The table lists 13 crystals that contain carbon with their density, density of states near the Fermi level and mean nearest-neighbour distance, calculated with PBEsol in VASP. The mean atomic mass is not a calculated result. It follows from the formula.

```
crystal    structure  density (g/cm³)  DOS within 0.2 eV of the Fermi level (states/eV per atom)  mean nearest-neighbour distance (Å)  mean atomic mass (u)
Sc3NiC4         Immm              4.6                                                      0.281                                1.864                 30.20
Si5SnC4          R3m              3.7                                                      0.226                                1.911                 30.72
VMnC2          P-6m2              6.5                                                      0.335                                2.009                 32.48
ZrC        rock salt              6.7                                                      0.153                                2.336                 51.62
HfTi2CN2        Immm              8.5                                                      0.326                                2.159                 52.37
Sc2InC      P6_3/mmc              5.0                                                      0.559                                2.505                 54.19
GeSn3C4          R3m              6.5                                                      0.172                                2.023                 59.60
LuC2          I4/mmm              8.9                                                      0.231                                1.654                 66.33
Hf2TiC3       I4/mmm             10.6                                                      0.139                                2.208                 73.48
Y2Hf3PC4         R3m              9.1                                                      0.277                                2.365                 79.23
Hf2WMo2C5       R-3m             12.0                                                      0.424                                2.204                 79.28
Hf4CN3          Cmmm             13.8                                                      0.249                                2.252                 96.00
Ta5AlSiC3        R3m             12.5                                                      0.344                                2.293                 99.59
```

A tendency is seen for the mean atomic mass to be higher in crystals whose density is higher. ZrC and Sc2InC run against this. ZrC has the higher density (6.7 g/cm³ against 5.0 g/cm³), but its mean atomic mass, 51.62 u, is lower than the 54.19 u of Sc2InC. Density is the mean atomic mass divided by the volume per atom. For Sc2InC the volume per atom is 18.1 Å³, against 12.7 Å³ for ZrC, which is why Sc2InC is the less dense of the two in spite of its heavier atoms. The tendency is also not followed by HfTi2CN2 when compared with GeSn3C4. Although a higher density is recorded for HfTi2CN2 (8.5 g/cm³, against 6.5 g/cm³ for GeSn3C4), its mean atomic mass of 52.37 u is lower than that of GeSn3C4, which is 59.60 u. GeSn3C4 has the heavier atoms but is the less dense of the two, because its atoms take up more room: a volume per atom of 15.3 Å³ against 10.3 Å³ for HfTi2CN2. Density is the mean atomic mass divided by the volume per atom, so this accounts for the difference.